Using VASP, we computed the density of states near the Fermi level and net spin moment per atom of 6 crystals that contain platinum at the LAK level. The results are listed in the table. All calculations were performed on structures that had previously been relaxed with PBEsol. The mean atomic mass listed in the table is not a calculated quantity but follows directly from the chemical formula.

```
crystal,structure,DOS within 0.2 eV of the Fermi level (states/eV per atom),net moment per atom (μB),mean atomic mass (u)
Fe2Co3Pt3,P-4m2,0.51,1.627,109
CoCuPt,P3m1,0.67,0.758,106
MnFePt6,P4/mmm,0.45,1.259,160
MnFe3NiPt,Pm,0.62,2.173,79
Fe2NiPt,Pmmm,0.55,1.761,91
Fe2Ni2PdPt3,Pmmm,0.52,1.283,115
```

For the majority of entries, a crystal whose net spin moment per atom is larger than that of another has a lower mean atomic mass. Comparing Fe2Ni2PdPt3 and CoCuPt shows a deviation from this behaviour, since Fe2Ni2PdPt3 combines a larger net spin moment per atom (1.283 μB against 0.758 μB) with a mean atomic mass that is higher (115 u against 106 u). Although the net spin moment per atom is almost identical for MnFePt6 (1.259 μB) and Fe2Ni2PdPt3 (1.283 μB), the mean atomic mass differs markedly, at 160 u and 115 u, respectively. Values of the net spin moment per atom span the interval between 0.758 μB, found for CoCuPt, and 2.173 μB, found for MnFe3NiPt. For the 3 crystals that contain nickel, we obtain a mean net spin moment per atom of 1.739 μB, while the rest average 1.215 μB.